Calculated minimum direct gap, density and volume per atom across crystals of space group R3c

The table lists the minimum direct gap, density and volume per atom of 12 crystals of space group R3c, which we calculate with r2SCAN in the unnamed code.

```
crystal   minimum direct gap (eV)  density (g/cm³)  volume per atom (Å³)
InBiO3                       3.73              8.5                14.493
MgHfO3                       5.93              7.3                11.358
NaTaO3                       3.41              7.1                11.833
LiTaS3                       1.24              4.9                19.152
MgZrO3                       5.32              4.7                11.493
NaNbSe3                      1.01              4.7                24.980
NaTaS3                       1.34              4.7                21.324
KTaS3                        1.00              4.5                23.156
ScAlO3                       5.38              4.1                 9.757
MgSiO3                       6.52              4.0                 8.362
LiNbS3                       1.28              3.3                19.523
ScInC3N6                     3.21              3.1                13.812
```

- InBiO3 shows the highest density in the table (8.5 g/cm³), while ScInC3N6 shows the lowest (3.1 g/cm³).
- Sorting by the minimum direct gap leaves the density without any clear pattern.
- The 6 crystals that contain oxygen have a mean density of 6.0 g/cm³, the others one of 4.2 g/cm³.
- In LiTaS3 4.9 g/cm³, NaTaS3 4.7 g/cm³, KTaS3 4.5 g/cm³, each step down the group lowers the density.